Calculated density and volume per atom are given for 10 crystals that contain indium, using SevenNet-0 as implemented in SevenNet 0.13.0.

| crystal | density (g/cm³) | volume per atom (Å³) |
|---|---|---|
| AlInAu (half-Heusler) | 8.6 | 21.8 |
| TaInO4 (P2/c) | 7.9 | 12.5 |
| La2GaInO6 (R-3) | 7.0 | 13.3 |
| ZnIn6GeN8 (P3m1) | 6.5 | 15.0 |
| Ga4InN5 (R3m) | 6.1 | 12.6 |
| AlIn3N4 (Pm) | 6.1 | 14.6 |
| Ga2InSb2As (P3m1) | 5.3 | 29.9 |
| Ga4InSb4P (Cm) | 5.2 | 29.2 |
| AlGa3In2Sb6 (P3m1) | 5.1 | 32.2 |
| AlIn3Sb4 (Pmm2) | 5.1 | 34.9 |

The data show a tendency for volume per atom to be smaller where density is higher. For AlInAu and Ga4InN5, the trend is reversed: 8.6 g/cm³ against 6.1 g/cm³ in density, but 21.8 Å³ against 12.6 Å³ in volume per atom, so the volume per atom of AlInAu is larger.

Because density is mean atomic mass over volume per atom, the heavier atoms of AlInAu (112.92 u on average, against 46.37 u for Ga4InN5) make it denser than Ga4InN5, even though its volume per atom is larger. The 4 crystals that contain antimony have a mean density of 5.2 g/cm³, the others 7.0 g/cm³.